This table holds ionisation energy, surface energy, electron affinity and band gap of 19 films that contain silver, each computed with r2SCAN using VASP.

```
crystal            crystal structure    film  ionisation energy (eV)  surface energy (J/m²)  electron affinity (eV)  band gap (eV)
TaAgS3(110)                     Cmcm  13.0 Å                    5.52                  0.863                     5.3            0.3
Cs3K2AgSb2(11-20)               R-3m   9.3 Å                    2.56                  0.327                     2.1            0.5
GaInAg2Se4(100)                  I-4  15.0 Å                    5.88                  0.605                     5.2            0.7
Ag2HgGeSe4(100)                I-42m  14.7 Å                    6.05                  0.396                     5.4            0.7
TlAgTe(010)                     Pnma   4.8 Å                    3.90                  0.257                     3.2            0.7
SrAgSF(100)                   P4/nmm   6.1 Å                    3.69                  0.877                     2.7            1.0
Ag2S(100)                   P4_32_12   8.9 Å                    5.66                  0.329                     4.4            1.2
CdAg2SiS4(100)                 I-42m  11.0 Å                    6.33                  0.710                     4.9            1.4
TlAgSe(010)                     Pnma   9.2 Å                    4.96                  0.282                     3.4            1.5
ZnInAgTe3(010)                    Cm   8.9 Å                    5.33                  0.265                     3.8            1.6
InAgSe2(110)                   I-42d   6.6 Å                    5.90                  0.350                     4.2            1.7
Ag2CO3(001)                   P2_1/m   4.9 Å                    5.92                  0.504                     4.1            1.8
AgCl(001)                  rock salt   5.5 Å                    6.00                  0.213                     4.1            1.9
Ag2SO4(010)                     Fddd   5.7 Å                    6.59                  0.362                     4.7            1.9
AgGaS2(110)                    I-42d  18.0 Å                    6.15                  0.457                     4.3            1.9
InAgS2(110)                    I-42d   6.3 Å                    6.09                  0.454                     4.2            1.9
BaAg2SnS4(010)                  I222   3.6 Å                    6.04                  0.285                     3.6            2.4
AgHF2(11-20)                    R-3m   5.5 Å                    6.03                  0.258                     3.6            2.5
Cs2YAgF6(110)                  Fm-3m   6.6 Å                    6.36                  0.317                     2.8            3.6
```

The ionisation energy spans 2.56 eV (Cs3K2AgSb2(11-20)) to 6.59 eV (Ag2SO4(010)). As a rule, though not without exceptions, a crystal with a higher ionisation energy also has a larger band gap. Ag2HgGeSe4(100) and ZnInAgTe3(010) run against this: Ag2HgGeSe4(100) has the higher ionisation energy (6.05 eV against 5.33 eV), yet its band gap is smaller, 0.7 eV against 1.6 eV. A further exception: CdAg2SiS4(100) has the higher ionisation energy (6.33 eV against 6.00 eV), yet its band gap is smaller than that of AgCl(001) (1.4 eV against 1.9 eV). The ionisation energy of Ag2HgGeSe4(100) is 6.05 eV, that of AgHF2(11-20) is 6.03 eV, nearly the same. The band gap is 0.7 eV for Ag2HgGeSe4(100) but 2.5 eV for AgHF2(11-20).